### Results for sheets that contain tin: ionisation energy and electron affinity

We consider 11 sheets that contain tin. Their ionisation energy and electron affinity were computed in GPAW 26.7.0 at the PBE0@PBE level and are listed below. Each structure had first been relaxed with a different method, PBEsol.

| crystal | ionisation energy (eV) | electron affinity (eV) |
|---|---|---|
| GeSn2S3 | 5.22 | 2.553 |
| SnSe | 5.46 | 3.293 |
| PtSnSe2S2 | 6.32 | 4.154 |
| PtSnSe4 | 6.32 | 4.131 |
| Sn3SO6 | 6.58 | 2.813 |
| PtSnSeS3 | 6.67 | 4.223 |
| SnSe2 | 6.79 | 4.716 |
| PtSnS4 | 7.05 | 4.279 |
| SnS2 | 7.67 | 4.566 |
| SnSeO4 | 8.96 | 3.466 |
| SnO2 | 10.08 | 4.977 |

Among these crystals, the ionisation energy of SnO2 is highest, namely 10.08 eV. That of GeSn2S3 is lowest, namely 5.22 eV. Crystals with a higher ionisation energy tend to have a larger electron affinity as well. The rule is not strict.

Not every pair follows this. SnSeO4 has an ionisation energy of 8.96 eV, and PtSnSeS3 one of 6.67 eV. The electron affinity of SnSeO4 is smaller, however, at 3.466 eV compared with 4.223 eV. In ionisation energy, Sn3SO6 and PtSnSeS3 are nearly alike, at 6.58 eV and 6.67 eV. In electron affinity they differ clearly, at 2.813 eV and 4.223 eV.